Computed maximum shift of a host atom and outward shift of the neighbours for point defects in crystals that contain germanium

In this table, 13 point defects in crystals that contain germanium appear with their maximum shift of a host atom and outward shift of the neighbours. None of the numbers were measured. All were calculated with PBEsol in GPAW.

```
crystal    crystal structure                                             defect  max. shift of a host atom (Å)  mean outward shift of neighbours (Å)
Si7Ge2C                   Cm  Ge-on-Si antisite (site 5 of 7), cell of 30 atoms                           0.12                                 0.092
Ge2TeS                    Pm                       Te vacancy, cell of 31 atoms                           0.55                                -0.150
SiGe7                    R3m         Ge vacancy (site 2 of 7), cell of 31 atoms                           0.49                                -0.341
Si2GeC                  P3m1         Si vacancy (site 4 of 6), cell of 35 atoms                           0.47                                 0.455
Si7Ge                     Pm  Ge-on-Si antisite (site 1 of 7), cell of 32 atoms                           0.04                                 0.040
SiGe4Sn3                P3m1                Ge-on-Si antisite, cell of 32 atoms                           0.04                                 0.033
Si5Ge7Sn2               Imm2  Sn-on-Si antisite (site 1 of 3), cell of 28 atoms                           0.20                                 0.174
Si3Ge2Sn                P3m1                Si-on-Sn antisite, cell of 24 atoms                           0.19                                -0.158
Si9Ge                    I-4                       Ge vacancy, cell of 39 atoms                           0.39                                -0.366
Si3Ge                    R3m                       Ge vacancy, cell of 63 atoms                           0.46                                -0.389
Ge2SiN4                 Imma                       Si vacancy, cell of 27 atoms                           0.68                                 0.410
Li2CdGe              Heusler                Cd-on-Li antisite, cell of 32 atoms                           0.13                                 0.116
Ge7C                    P3m1         Ge vacancy (site 2 of 7), cell of 31 atoms                           0.41                                -0.378
```

At the top end of the outward shift of the neighbours range stands the Si vacancy in Si2GeC with 0.455 Å. The bottom end is the Ge vacancy in Si3Ge with -0.389 Å. Between maximum shift of a host atom and outward shift of the neighbours there is no evident trend across the listed crystals.